What follows is a table of formation energies for 8 crystals of four elements, computed with PBE in SIESTA. Unlike the other columns, the mean atomic mass follows from the formula alone.

| crystal | structure | formation energy (eV/atom) | mean atomic mass (u) |
|---|---|---|---|
| BaSrGe2O6 | P4/mmm | −2.15 | 46.6 |
| Al4Ga3As6P | Cm | −0.46 | 57.0 |
| Zr2TiTaSi8 | Cm | −0.54 | 53.0 |
| TiNb3C2N2 | P-6m2 | −1.07 | 47.3 |
| MgCdHg2Te4 | Pc | −0.43 | 131.0 |
| AlGa3Sb2As2 | Cm | −0.25 | 78.7 |
| Ti2CrWC4 | R-3m | −0.46 | 47.5 |
| TiCoRhRu | Pmmm | −0.34 | 77.7 |

AlGa3Sb2As2 has the highest formation energy here (−0.25 eV/atom), and BaSrGe2O6 the lowest (−2.15 eV/atom). By and large, the formation energy is higher for crystals whose mean atomic mass is higher. Zr2TiTaSi8 goes against this: its mean atomic mass is higher than that of Ti2CrWC4 (53.0 u against 47.5 u), yet its formation energy is lower, −0.54 eV/atom against −0.46 eV/atom. The mean atomic mass of BaSrGe2O6 (46.6 u) is close to that of TiNb3C2N2 (47.3 u). Their formation energy, however, is −2.15 eV/atom and −1.07 eV/atom respectively.